Results for crystals of space group I-42m that contain tellurium: lattice parameter a, maximum zone-centre phonon frequency without LO shift, minimum optical phonon frequency and density

This memo covers 8 crystals of space group I-42m that contain tellurium. For each, lattice parameter a, maximum zone-centre phonon frequency without LO shift, minimum optical phonon frequency and density were calculated with PBEsol, using the unnamed plane-wave code.

| crystal | a (Å) | max. phonon at Γ, no LO shift (cm⁻¹) | min. optical phonon at Γ (cm⁻¹) | density (g/cm³) |
|---|---|---|---|---|
| Mn2GaAgTe4 | 6.26 | 198.0 | 36 | 5.55 |
| GaAgHg2Te4 | 6.38 | 191.9 | 25 | 7.04 |
| Cu2HgSnTe4 | 6.20 | 184.5 | 36 | 6.74 |
| Zn2GaCuTe4 | 6.03 | 200.1 | 54 | 5.89 |
| AlAgHg2Te4 | 6.39 | 292.7 | 25 | 6.77 |
| Cu2HgGeTe4 | 6.13 | 220.3 | 36 | 6.76 |
| CdCu2SiTe4 | 6.09 | 349.0 | 42 | 5.92 |
| Cu2HgPbTe4 | 6.23 | 178.4 | 36 | 7.17 |

Sorting by minimum optical phonon frequency roughly reverses the order by lattice parameter a. A higher minimum optical phonon frequency mostly means a smaller lattice parameter a. Going down the group, with all else fixed, the lattice parameter a grows steadily: Cu2HgGeTe4 6.13 Å, Cu2HgSnTe4 6.20 Å, Cu2HgPbTe4 6.23 Å.